For 13 crystals of space group Fm-3m that contain oxygen, the lattice parameter a, formation energy and density were calculated with SevenNet 0.13.0 at the SevenNet-0 level and are given in the table.

```
crystal	a (Å)	formation energy (eV/atom)	density (g/cm³)
Ca6GeSnO2	9.58	-1.633	3.500
Sc2TiAlO6	7.50	-2.858	4.112
SrCaTi2O6	7.83	-3.152	4.414
Ca2TiSnO6	7.96	-2.619	4.510
CaTi2SnO6	7.84	-2.669	4.830
LaYTi2O6	7.85	-3.107	5.759
ZrTiSn2O6	8.14	-2.254	5.823
K2TaSbO6	8.05	-2.139	6.076
Sr2TaAlO6	7.86	-3.104	6.549
Ba2LiReO6	8.23	-2.371	6.719
BaTi2PbO6	8.01	-2.726	6.944
Ba2TaSnO6	8.51	-2.598	7.226
TaAlSn2O6	7.86	-2.141	7.392
```

Ca6GeSnO2 has the largest lattice parameter a (9.58 Å) and Sc2TiAlO6 the smallest (7.50 Å). A higher formation energy usually goes together with a larger lattice parameter a in this table.

The trend is broken by K2TaSbO6 and Ba2TaSnO6. With -2.139 eV/atom, K2TaSbO6 has a higher formation energy than Ba2TaSnO6 with -2.598 eV/atom, but the lattice parameter a of K2TaSbO6 (8.05 Å) is smaller than that of Ba2TaSnO6 (8.51 Å). CaTi2SnO6 and Sr2TaAlO6 also deviate from the trend: CaTi2SnO6 has the higher formation energy (-2.669 eV/atom against -3.104 eV/atom), but its lattice parameter a is smaller (7.84 Å against 7.86 Å). Of the crystals in the table, 7 contain titanium. Their mean lattice parameter a is 7.88 Å, while that of the others is 8.35 Å. The calculations say nothing about whether all of these crystals can be made, and some of them exist only on paper.